# Computed minimum optical phonon frequency, shear modulus and formation energy for a set of crystals of space group Cm

SevenNet 0.13.0 calculations at the SevenNet-0 level supplied the minimum optical phonon frequency, shear modulus and formation energy of the 14 crystals of space group Cm collected here.

| crystal | min. optical phonon at Γ (cm⁻¹) | shear modulus (GPa) | formation energy (eV/atom) |
|---|---|---|---|
| La2SiGeO7 | 59.47 | 34.7 | −2.924 |
| MgZn6O7 | 90.04 | 38.0 | −1.635 |
| YSc2In2N5 | 115.60 | 81.0 | −1.014 |
| Zn5CdSe3S3 | 53.88 | 23.1 | −0.729 |
| Al3GaSe6 | 46.85 | 22.4 | −0.724 |
| TaWMoSi6 | 82.17 | 63.9 | −0.460 |
| VMo2Si5Ge | 99.96 | 64.2 | −0.455 |
| Ta5CrSi3C3 | 73.61 | 62.8 | −0.407 |
| Al3Co2Ag | 91.86 | 45.6 | −0.282 |
| Ga5Sb2AsP2 | 48.35 | 21.9 | −0.264 |
| Al3In3Sb4As2 | 36.86 | 15.5 | −0.193 |
| NiCu2Ir | 93.62 | 53.4 | 0.072 |
| Co2CuRu | 96.13 | 35.7 | 0.184 |
| Si5Ge3SnC3 | 56.82 | 36.4 | 0.197 |

The highest formation energy in the table belongs to Si5Ge3SnC3, at 0.197 eV/atom, and the lowest formation energy to La2SiGeO7, at −2.924 eV/atom. Set against each other, the formation energies and shear moduli of these crystals scatter without a clear pattern.